The values in the following table, the outward shift of the neighbours and maximum shift of a host atom of 16 oxygen vacancies, were obtained from MACE-MPA-0 calculations in MACE 0.3.16.

```
crystal     crystal structure                                               defect  mean outward shift of neighbours (Å)  max. shift of a host atom (Å)
ZrTi2Pb3O9               P4mm            O vacancy (site 6 of 6), cell of 29 atoms                                 0.286                          0.293
Ba3Zr2HfO9               Cmmm            O vacancy (site 1 of 4), cell of 29 atoms                                 0.081                          0.081
Cd2SeSO8                   Pm            O vacancy (site 2 of 6), cell of 23 atoms                                −0.280                          0.377
Mn3Zn2O8               P6_3mc  O vacancy (next to 3 Mn and 1 Zn), cell of 25 atoms                                 0.249                          0.794
ZrWBi2O8                   C2            O vacancy (site 1 of 4), cell of 23 atoms                                 0.239                          0.240
LaYO3                    P3m1           O vacancy (12-fold site), cell of 29 atoms                                −0.015                          0.164
Mg2Zn5O7                  R3m            O vacancy (site 1 of 7), cell of 41 atoms                                −0.097                          0.307
MgZnO2                   C2/m  O vacancy (next to 3 Mg and 3 Zn), cell of 31 atoms                                −0.062                          0.473
ZrHfO4                  P-4m2           O vacancy (next to 2 Zr), cell of 23 atoms                                 0.036                          0.107
YScSiO5                    C2           O vacancy (site 9 of 10), cell of 31 atoms                                −0.192                          0.228
Si3SnO8                  Cmmm           O vacancy (next to 3 Si), cell of 23 atoms                                 0.170                          0.249
BaO                 NiAs type                          O vacancy, cell of 35 atoms                                 0.122                          0.166
Mg2GeSnO6                  R3            O vacancy (site 2 of 2), cell of 39 atoms                                 0.097                          0.203
Na2Zn2O3               P2_1/c            O vacancy (6-fold site), cell of 27 atoms                                −0.573                          0.578
LuVO4                  I4_1/a                          O vacancy, cell of 23 atoms                                 0.061                          0.355
Ga3InO6                    Cm            O vacancy (site 1 of 6), cell of 29 atoms                                −0.058                          0.253
```

The largest outward shift of the neighbours belongs to the O vacancy in ZrTi2Pb3O9 (0.286 Å) and the smallest to the O vacancy in Na2Zn2O3 (−0.573 Å). For these crystals, there is no evident connection between the outward shift of the neighbours and the maximum shift of a host atom. The mean outward shift of the neighbours is 0.161 Å for the 4 crystals that contain zirconium and −0.048 Å for those that do not.